Point defects in crystals that contain titanium compared by maximum shift of a host atom and defect formation energy

The table covers 6 point defects in crystals that contain titanium. Each row gives maximum shift of a host atom and defect formation energy as calculated with MACE-MPA-0, using MACE.

```
crystal	crystal structure	defect	max. shift of a host atom (Å)	defect formation energy (eV)
Ti	hcp	C interstitial, cell of 37 atoms	0.056	-1.6
Ti2WSi6	C222	Ti-on-W antisite, cell of 36 atoms	0.021	-0.5
ZrHfTiN3	P3m1	Zr-on-Ti antisite, cell of 24 atoms	0.076	0.2
TiSi	Cmmm	Ti-on-Si antisite, cell of 32 atoms	0.151	1.5
ZrHfTiGeO8	I-4	Cu interstitial, cell of 25 atoms	0.312	3.7
ZrHf2TiO8	Cmmm	O vacancy (next to 2 Hf and 1 Zr), cell of 23 atoms	0.174	5.9
```

I see a tendency for the defect formation energy to be higher in crystals whose maximum shift of a host atom is larger. The C interstitial in Ti and the Ti-on-W antisite in Ti2WSi6 go against this: the C interstitial in Ti has the larger maximum shift of a host atom (0.056 Å against 0.021 Å), yet its defect formation energy is lower, −1.6 eV against −0.5 eV. Of the crystals in the table, 3 contain zirconium. Their mean defect formation energy is 3.3 eV, against −0.2 eV for the others. Of all the crystals here, the O vacancy in ZrHf2TiO8 comes out with the highest defect formation energy (5.9 eV), while the C interstitial in Ti has the lowest (−1.6 eV).